# The effective hole mass and band gap of crystals of space group Cmmm that contain oxygen

For 6 crystals of space group Cmmm that contain oxygen we list here the effective hole mass and band gap, which were obtained from calculations with rSCAN, carried out in VASP 6.6.1. All structures had first been relaxed with PBEsol, and the present calculations were carried out on these relaxed structures.

```
crystal  hole mass (mₑ)  band gap (eV)
HfGeO4              1.6          2.233
GeTeO4              0.6          0.719
HfSnO4              1.7          3.006
SnTeO4              0.6          0.804
YNbO4               2.3          2.687
SiTeO4              0.5          0.374
```

A tendency can be seen between the two properties, in that a larger effective hole mass usually comes with a larger band gap. Compare YNbO4 and HfSnO4. Although the effective hole mass of YNbO4 is larger (2.3 mₑ against 1.7 mₑ), its band gap (2.687 eV) is smaller than the 3.006 eV of HfSnO4.

The 3 crystals that contain tellurium have a mean effective hole mass of 0.6 mₑ, whereas the others average 1.9 mₑ. The effective hole masses range from 0.5 mₑ for SiTeO4 up to 2.3 mₑ for YNbO4.